Calculated values of distance to the site's neighbours and change in volume per atom follow for 6 zirconium-doped crystals that contain carbon. Method: PBE. Program: GPAW.

```
crystal   crystal structure                      defect  mean distance to neighbours (Å)  change in volume (%)
HfTaNbC3               P3m1  Zr-doped, cell of 24 atoms                            2.298                  1.12
HfC               rock salt  Zr-doped, cell of 32 atoms                            2.339                  0.17
TiTaNbC3               P3m1  Zr-doped, cell of 24 atoms                            2.277                  1.19
Ti2Si3C5               P3m1  Zr-doped, cell of 30 atoms                            2.133                  1.71
TiNbC                  P3m1  Zr-doped, cell of 27 atoms                            2.263                  1.26
TiTaWC3                I4mm  Zr-doped, cell of 30 atoms                            2.253                  0.93
```

The change in volume per atom of Zr-doped Ti2Si3C5 is the largest in the set (1.71 %). The change in volume per atom of Zr-doped HfC is the smallest (0.17 %). In most cases, a larger change in volume per atom goes with a smaller distance to the site's neighbours. Zr-doped TiTaNbC3 and Zr-doped TiTaWC3 do not fit. With 1.19 % against 0.93 %, Zr-doped TiTaNbC3 has the larger change in volume per atom. Its distance to the site's neighbours, 2.277 Å, is nonetheless larger than that of Zr-doped TiTaWC3, 2.253 Å.